The surface energy, band gap and density of states near the Fermi level of the 9 films with (11-20) faces that contain arsenic in the following table are calculated values, obtained with PBEsol as implemented in VASP.

| crystal | crystal structure | film | surface energy (J/m²) | band gap (eV) | DOS within 0.2 eV of the Fermi level (states/eV per atom) |
|---|---|---|---|---|---|
| Ni2SbAs(11-20) | P-6m2 | 3.8 Å | 0.8 | 0.0 | 0.52 |
| Co2AsI(11-20) | P-6m2 | 9.0 Å | 0.6 | 0.0 | 1.04 |
| Sr2AgPtAs2(11-20) | P-6m2 | 6.5 Å | 1.0 | 0.0 | 0.75 |
| Ce2AsP(11-20) | R-3m | 4.1 Å | 1.3 | 0.0 | 3.47 |
| ZnGeAsP(11-20) | R3m | 5.9 Å | 0.7 | 0.0 | 0.29 |
| BaPdAs(11-20) | P-6m2 | 10.8 Å | 0.9 | 0.0 | 0.77 |
| Ga2BiAs(11-20) | R3m | 6.4 Å | 0.5 | 0.0 | 0.13 |
| SrPdAs(11-20) | P6_3/mmc | 6.4 Å | 1.1 | 0.0 | 1.16 |
| CoCuSbAs(11-20) | P3m1 | 5.7 Å | 1.2 | 0.0 | 0.77 |

Among the entries, Ce2AsP(11-20) has the highest surface energy at 1.3 J/m², while Ga2BiAs(11-20) has the lowest, at 0.5 J/m². In general, a higher surface energy goes along with a higher density of states near the Fermi level in this set. Sr2AgPtAs2(11-20) and Co2AsI(11-20) go against this: Sr2AgPtAs2(11-20) has the higher surface energy of the two (1.0 J/m² against 0.6 J/m²), yet its density of states near the Fermi level is lower (0.75 states/eV per atom against 1.04 states/eV per atom).